### Table of defect formation energy and maximum gap near the Fermi level for lithium interstitials

Listed below are 15 lithium interstitials with their defect formation energy and maximum gap near the Fermi level. All values were computed with PBE+D3(BJ) using GPAW 26.7.0.

```
crystal	crystal structure	defect	defect formation energy (eV)	max. gap near the Fermi level (eV)
HfSnS4	P-3m1	Li interstitial, cell of 25 atoms	-1.82	0.88
GaSe	R3m	Li interstitial, cell of 29 atoms	-0.25	0.81
Mo2Se3S	P3m1	Li interstitial, cell of 25 atoms	-0.71	0.69
WSe2	P6_3/mmc	Li interstitial, +1% biaxial strain in the (0001) plane, cell of 25 atoms	-0.10	0.79
WMo3S8	P-6m2	Li interstitial, cell of 49 atoms	-0.60	0.57
MgBr2	CdI2 type	Li interstitial, −0.5% biaxial strain in the (0001) plane, cell of 28 atoms	1.33	4.37
WMoTe2Se2	P3m1	Li interstitial, cell of 25 atoms	-0.21	0.49
GaS	P6_3/mmc	Li interstitial, cell of 33 atoms	-0.46	1.44
Al8Se7S	Cm	Li interstitial, cell of 33 atoms	-0.44	1.20
BiSb3Te3S3	Cm	Li interstitial, cell of 31 atoms	-0.87	0.40
ZrHfSeS3	P3m1	Li interstitial, cell of 25 atoms	-1.89	0.51
MoSe2	P6_3/mmc	Li interstitial, cell of 25 atoms	-0.36	0.64
HfS2	CdI2 type	Li interstitial, cell of 28 atoms	-1.82	0.91
W2Se3S	P3m1	Li interstitial, cell of 25 atoms	-0.30	0.83
W2Mo2Se7S	Cm	Li interstitial, cell of 25 atoms	-0.47	0.76
```

The maximum gap near the Fermi level ranges from 0.40 eV for the Li interstitial in BiSb3Te3S3 to 4.37 eV for the Li interstitial in MgBr2. The data give no clear trend of defect formation energy with maximum gap near the Fermi level.